# Films that contain nickel: maximum atomic spin moment and work function

Listed here are maximum atomic spin moment and work function for 15 films that contain nickel. They were obtained from calculations with VASP at the PBE level.

```
crystal         crystal structure                     film  max. spin moment of an atom (μB)  work function (eV)
MnFeNi2(110)                 Pmmm                    6.3 Å                               3.7                4.59
NiPt(101)                  P4/mmm                    8.7 Å                               0.8                5.30
CoNiCuSn(010)              P2_1/m                    8.6 Å                               1.5                4.55
Fe5Co6Ni9(111)                  –  10 Å, Co at the surface                               2.9                5.04
Ni3Pt2(100)                  C2/m                    7.5 Å                               0.8                5.24
Mn2Fe3Ni5(110)                  –   9 Å, Mn at the surface                               3.8                4.35
Fe2CoNi(110)                 Pmmm                    6.2 Å                               2.9                4.82
TaNi2Cu3(111)                   –  13 Å, Ta at the surface                               0.4                3.93
FeNi(110)                  P4/mmm                    3.6 Å                               2.9                4.62
Ni2Cu3(001)                  Immm                   12.7 Å                               0.3                4.51
MnFeCoNi(110)                P4mm                    4.1 Å                               3.6                4.58
Ni2PtRu(100)                    –   9 Å, Ru at the surface                               0.9                5.15
Ni2Pt(010)                 P2_1/m                    5.3 Å                               0.9                4.83
Fe2Co2Ni(001)                C2/m                   10.9 Å                               2.9                4.15
NiPd(100)                    C2/m                   17.4 Å                               0.9                5.02
```

In this table the work function is largest for NiPt(101) and smallest for TaNi2Cu3(111), with values of 5.30 eV and 3.93 eV. In these data the maximum atomic spin moment is not a useful indicator of the work function.